**Minimum direct gaps for a set of crystals of space group P4/mmm**

In this exercise we work with 10 crystals of space group P4/mmm, whose minimum direct gaps were computed at the HSE06 level in VASP. These values were computed on structures relaxed beforehand with r2SCAN. Mean atomic masses need no calculation of this kind, since they follow from the formula.

```
crystal     mean atomic mass (u)  minimum direct gap (eV)
NaLaZr2O6                     44                     4.92
KHf2InO6                      61                     1.76
Sr2ScTaO6                     50                     2.84
Sc3InN4                       38                     1.39
Sr3Hf2SnO9                    59                     5.05
LaYN2                         64                     0.54
Sr2Ti3PbO9                    45                     3.36
SrZr2PbO6                     57                     4.34
Ba3HfTi2O9                    55                     3.26
HfTiPb2O6                     74                     2.86
```

Reading down the column, Sr3Hf2SnO9 has the largest minimum direct gap, 5.05 eV, and LaYN2 the smallest, 0.54 eV. If the crystals are sorted by minimum direct gap, the mean atomic mass column does not follow in any clear way.